**Lattice parameter a, heat capacity at 300 K, transverse speed of sound and Grüneisen parameter across crystals of space group P-43m that contain tellurium**

For 15 crystals of space group P-43m that contain tellurium, PBEsol calculations in VASP yield the lattice parameter a, heat capacity at 300 K, transverse speed of sound and Grüneisen parameter shown in the table.

```
crystal   a (Å)  isobaric heat capacity at 300 K (J/(K·mol of atoms))  transverse speed of sound (km/s)  Grüneisen parameter at 300 K
Be4TeSe3  5.259                                                    20                              3.29                          0.87
ZnBe3Te4  5.730                                                    22                              2.56                          0.88
Be3CdTe4  5.844                                                    22                              2.28                          0.86
Zn3BeTe4  5.956                                                    23                              2.21                          0.88
Zn4TeO3   4.936                                                    22                              2.14                          1.06
Cd4TeS3   5.998                                                    24                              1.77                          0.50
BeCd3Te4  6.268                                                    24                              1.75                          0.70
Zn4Te3O   5.692                                                    24                              1.74                          0.86
Mg3HgTe4  6.459                                                    24                              1.58                          0.36
Cd4Te3Se  6.393                                                    24                              1.57                          0.50
BeHg3Te4  6.282                                                    24                              1.53                          0.78
Cd3HgTe4  6.499                                                    24                              1.48                          0.58
ZnHg3Te4  6.404                                                    25                              1.44                          0.72
MgHg3Te4  6.500                                                    24                              1.37                          0.47
Hg4TeS3   6.049                                                    24                              1.34                          0.36
```

The lattice parameter a ranges from 4.936 Å for Zn4TeO3 up to 6.500 Å for MgHg3Te4. A higher transverse speed of sound usually goes with a smaller lattice parameter a in this set. Mg3HgTe4 and Hg4TeS3 go the other way. Mg3HgTe4 has the higher transverse speed of sound, 1.58 km/s against 1.34 km/s, and still its lattice parameter a is larger, 6.459 Å against 6.049 Å.